### Calculated elastic constant C12 and elastic constant C33 of crystals of four elements

We calculated the elastic constant C12 and elastic constant C33 for 17 crystals of four elements using SevenNet-0 in SevenNet, and the results are gathered in the table.

| crystal | C12 (GPa) | C33 (GPa) |
|---|---|---|
| Nb2CrWN4 (P-3m1) | 310.04 | 494 |
| YSc2Al2N5 (R3m) | 193.00 | 447 |
| Sm2TiAlO6 (R-3) | 163.33 | 237 |
| TiMo2Si2C5 (R3m) | 162.95 | 320 |
| Al2CuPtRu2 (P4/mmm) | 161.66 | 210 |
| Mg2HfSiO6 (R3) | 139.00 | 222 |
| CrInCN (P4/mmm) | 130.51 | 407 |
| LaGa2BiO6 (P4/mmm) | 127.00 | 276 |
| Cu5HgSbO6 (P-31c) | 116.54 | 210 |
| Mg2ZnCdO4 (R-3m) | 114.84 | 263 |
| Ti6GaBSb (P-6) | 102.94 | 164 |
| CoSnBi2O6 (R3) | 100.13 | 104 |
| BaSn2PbO6 (P4/mmm) | 88.59 | 259 |
| La2Ti3PdO10 (I-4m2) | 71.77 | 97 |
| Zn4TeSe2S (P3m1) | 46.32 | 96 |
| MnFeNiPd (P4mm) | 38.68 | 116 |
| KBa4Bi3O (I4/mcm) | 17.44 | 32 |

At 494 GPa, Nb2CrWN4 tops the table in elastic constant C33, while KBa4Bi3O sits at the bottom with 32 GPa. As a rough rule in this set, the higher the elastic constant C33, the higher the elastic constant C12, with some pairs breaking the pattern. Compare Mg2ZnCdO4 with Al2CuPtRu2. The elastic constant C33 is 263 GPa for Mg2ZnCdO4 and 210 GPa for Al2CuPtRu2, so Mg2ZnCdO4 has the higher elastic constant C33. Even so, its elastic constant C12 is lower: 114.84 GPa against 161.66 GPa. If you separate out the 3 crystals that contain nitrogen, their mean elastic constant C33 comes to 449 GPa. The remaining crystals have a mean of 186 GPa.